# Crystals that contain tellurium: band gaps

We calculated the band gaps of 9 crystals that contain tellurium. The method was DD-RSH-CAM, and the program was VASP. The atomic positions and cell shapes were taken from a prior PBEsol relaxation. The column for mean atomic mass needs no calculation. The formula of each crystal determines it.

| crystal | band gap (eV) | mean atomic mass (u) |
|---|---|---|
| NbCu3Te3Se (R3m) | 1.506 | 93 |
| NbAu3Te3Se (R3m) | 1.534 | 143 |
| Ga2Au2TeS3 (C2) | 1.762 | 95 |
| NbAg3Te3Se (R3m) | 1.797 | 110 |
| Ga2Cu2TeS3 (C2) | 2.015 | 61 |
| MgAlSbTe (R3m) | 2.138 | 75 |
| Mg2ZnAl3Sb3Te3 (Cm) | 2.184 | 79 |
| Li3NbTe3Se (R3m) | 2.925 | 72 |
| Li2Ga2TeS3 (C2) | 3.957 | 47 |

In this table, the mean atomic mass mostly falls as the band gap rises. A few crystals may depart from this. Compare NbAg3Te3Se with NbCu3Te3Se. The band gap is 1.797 eV for NbAg3Te3Se and 1.506 eV for NbCu3Te3Se. The mean atomic mass, however, is 110 u for NbAg3Te3Se and 93 u for NbCu3Te3Se, so that of NbAg3Te3Se is higher. NbCu3Te3Se and NbAu3Te3Se are almost equal in band gap. They are far apart in mean atomic mass: 93 u against 143 u. Their values of band gap are 1.506 eV and 1.534 eV.